### Computed mean nearest-neighbour distance, Fermi velocity and density of states near the Fermi level of crystals of space group P4/mmm

In the following table you will find 9 crystals of space group P4/mmm together with their mean nearest-neighbour distance, Fermi velocity and density of states near the Fermi level. All of these numbers were calculated with LDA in SIESTA 5.4.2.

```
crystal  mean nearest-neighbour distance (Å)  mean Fermi velocity (×10⁵ m/s)  DOS within 0.2 eV of the Fermi level (states/eV per atom)
Al2CoRh                                 2.50                            4.00                                                      0.342
CoWSi2                                  2.51                            4.50                                                      0.635
Al2CuIr                                 2.55                            7.37                                                      0.257
TaAl2Cu                                 2.69                            6.62                                                      0.249
CaCoO2                                  2.00                            2.84                                                      0.748
In2CoNi                                 2.65                            4.16                                                      0.623
InAgO                                   2.27                            5.29                                                      0.272
Pt3Ru                                   2.68                            3.71                                                      1.272
InAuO                                   2.32                            6.22                                                      0.357
```

Crystals with a higher Fermi velocity mostly have a lower density of states near the Fermi level. The tendency does not hold for CoWSi2 and Al2CoRh. The Fermi velocity of CoWSi2 is 4.50 ×10⁵ m/s and that of Al2CoRh is 4.00 ×10⁵ m/s, but the density of states near the Fermi level of CoWSi2, 0.635 states/eV per atom, is higher than the 0.342 states/eV per atom of Al2CoRh.